**Table of maximum zone-centre phonon frequency without LO shift, minimum optical phonon frequency and Debye temperature for crystals of space group Cm**

For 13 crystals of space group Cm, the maximum zone-centre phonon frequency without LO shift, minimum optical phonon frequency and Debye temperature were calculated with MACE-MPA-0 using MACE 0.3.16, and the results are collected in the table below. The mean atomic mass in the table is not a calculated result but follows directly from the chemical formula.

```
crystal     mean atomic mass (u)  max. phonon at Γ, no LO shift (cm⁻¹)  min. optical phonon at Γ (cm⁻¹)  elastic Debye temperature (K)
AlB5As2P4                   29.6                                   561                           129.77                         581.85
Y2SiSnO7                    39.7                                   915                            99.72                         392.66
Ti5GeSnC5                   40.9                                   687                           113.42                         562.45
Zr3Ti3MoN7                  43.7                                   516                            72.61                         604.24
HfTi2WO8                    48.8                                   787                            72.96                         373.93
La3AlO6                     54.0                                   658                            70.08                         397.75
Al5SbAs4                    55.6                                   335                            70.97                         334.15
CrWP4                       60.0                                   391                           125.04                         510.89
Co7PtSiGe7                  71.5                                   322                            59.43                         394.06
La4S5O                      73.2                                   424                            56.71                         241.02
Si3Ge9Sn4                   75.8                                   315                            43.74                         264.79
TaNbP2                      84.0                                   254                            87.32                         468.98
ZnCdHgTe3                  126.9                                   159                            31.06                         160.33
```

- The maximum zone-centre phonon frequency without LO shift ranges from 159 cm⁻¹ for ZnCdHgTe3 to 915 cm⁻¹ for Y2SiSnO7.
- Crystals with a higher mean atomic mass generally have a lower maximum zone-centre phonon frequency without LO shift, although the trend is not without exceptions.
- Compare HfTi2WO8 with AlB5As2P4: the former has the higher mean atomic mass, at 48.8 u against 29.6 u, but its maximum zone-centre phonon frequency without LO shift of 787 cm⁻¹ is higher than the 561 cm⁻¹ of AlB5As2P4.
- Another such case is La3AlO6. Its mean atomic mass is higher than that of Zr3Ti3MoN7 (54.0 u and 43.7 u respectively), yet its maximum zone-centre phonon frequency without LO shift is higher (658 cm⁻¹ as opposed to 516 cm⁻¹).
- For the 4 entries that contain oxygen, the mean maximum zone-centre phonon frequency without LO shift comes to 696 cm⁻¹. For all other entries it is 393 cm⁻¹.